### A table of crystals that contain aluminium and their density, elastic constant C13 and elastic constant C11

This table collects 8 crystals that contain aluminium together with their density, elastic constant C13 and elastic constant C11. The values come from calculations with PBEsol, run in VASP 6.6.1.

| crystal | structure | density (g/cm³) | C13 (GPa) | C11 (GPa) |
|---|---|---|---|---|
| Y2ScAlO6 | P4/mmm | 5.090 | 91 | 342.8 |
| AlCuAu2 | I-4m2 | 13.496 | 127 | 184.5 |
| HfAl2 | P6/mmm | 7.445 | 78 | 187.1 |
| Ti3Al2W3 | R32 | 10.051 | 140 | 272.5 |
| GaAlSb2 | P-4m2 | 4.878 | 39 | 98.7 |
| MgAlHC | P4/mmm | 2.704 | 43 | 286.4 |
| ScAl2GaO6 | R3 | 4.636 | 121 | 384.8 |
| Al4P3N | R3m | 2.509 | 57 | 152.9 |

The density runs from 2.509 g/cm³ for Al4P3N up to 13.496 g/cm³ for AlCuAu2. There is a tendency here: a higher elastic constant C13 usually goes along with a higher density. Here is one case that does not fit: the elastic constant C13 is 121 GPa for ScAl2GaO6 and 78 GPa for HfAl2, while the density is 4.636 g/cm³ for ScAl2GaO6 and 7.445 g/cm³ for HfAl2, so ScAl2GaO6 has the lower density of the two.